Films that contain vanadium: mean nearest-neighbour distance and surface energy

This memo reports mean nearest-neighbour distance and surface energy for 8 films that contain vanadium. All values come from PET-OMat-S calculations in UPET 0.3.1.

| crystal | crystal structure | film | mean nearest-neighbour distance (Å) | surface energy (J/m²) |
|---|---|---|---|---|
| VAlO4(100) | I-4m2 | 7.4 Å | 1.768 | 0.3 |
| CaV2O6(010) | C2/m | 7.3 Å | 1.780 | 0.5 |
| VO2(001) | P4_2/mnm | 5.7 Å | 1.835 | 1.2 |
| TaNbVC3(010) | Imm2 | 6.6 Å | 2.128 | 1.2 |
| Hf2VC3(100) | C2/m | 20.3 Å | 2.166 | 1.5 |
| VMoAs2(10-10) | P-3m1 | 8.6 Å | 2.464 | 1.1 |
| VSi2(0001) | P6_422 | 8.4 Å | 2.466 | 2.0 |
| Nb2VSn(010) | Ama2 | 11.0 Å | 2.606 | 1.9 |

The surface energy ranges from 0.3 J/m² for VAlO4(100) up to 2.0 J/m² for VSi2(0001). The mean nearest-neighbour distance and the surface energy mostly increase together across the table. VMoAs2(10-10) and VO2(001) go the other way. VMoAs2(10-10) has the larger mean nearest-neighbour distance, 2.464 Å against 1.835 Å, and still its surface energy is lower, 1.1 J/m² against 1.2 J/m². The 3 crystals that contain oxygen have a mean surface energy of 0.7 J/m², the others 1.5 J/m². Similar mean nearest-neighbour distances, 2.464 Å for VMoAs2(10-10) and 2.466 Å for VSi2(0001), go with distinct surface energies, 1.1 J/m² and 2.0 J/m².